We start with a table of 8 films that contain arsenic. Its columns show the mean nearest-neighbour distance and band gap, each calculated with GPAW 26.7.0 at the PBEsol level.

```
crystal          crystal structure                     film  mean nearest-neighbour distance (Å)  band gap (eV)
WMoSi2As2(010)                   –   8 Å, As at the surface                                2.619          0.000
AlGa2SbAs2(100)               Imm2                    6.2 Å                                2.501          0.000
BaCo2As2(101)               I4/mmm                   11.1 Å                                2.455          0.000
Ta2AsP(010)                   Imm2                    6.8 Å                                2.505          0.000
In5Sb2As3(110)                   –  11 Å, Sb at the surface                                2.639          0.401
Ga5InAs6(010)                   Cm                   12.2 Å                                2.465          0.805
In2AsP(110)                      –    9 Å, P at the surface                                2.561          0.888
AlGa2As3(010)               Cmc2_1                    3.5 Å                                2.418          1.939
```

Sorting the table by mean nearest-neighbour distance does not put the band gap into any recognisable order. The largest mean nearest-neighbour distance in this table is that of In5Sb2As3(110), 2.639 Å, while the smallest is that of AlGa2As3(010), 2.418 Å.